Minimum direct gaps of crystals of space group I-42d from calculation

We calculate the minimum direct gaps of 8 crystals of space group I-42d with PBEsol, using GPAW 26.7.0, and collect the results in the table below. The structures come from an earlier relaxation with PBE, not with the method used here. You do not need a calculation for the mean atomic mass, since the formula already gives it.

| crystal | minimum direct gap (eV) | mean atomic mass (u) |
|---|---|---|
| LiInTe2 | 1.3 | 94.2 |
| CdSiAs2 | 0.3 | 72.6 |
| ZnBeSe2 | 2.3 | 58.1 |
| MgHfN2 | 2.5 | 57.7 |
| MgGeP2 | 1.4 | 39.7 |
| ZnBeS2 | 3.2 | 34.6 |
| ZrSi2N4 | 3.1 | 29.1 |
| ZnBeO2 | 2.6 | 26.6 |

Sort the table by mean atomic mass, and the minimum direct gap mostly decreases along it. ZnBeS2 and ZnBeO2 go against the tendency. The mean atomic mass of ZnBeS2 is higher (34.6 u, compared with 26.6 u), and still its minimum direct gap is larger: 3.2 eV compared with 2.6 eV.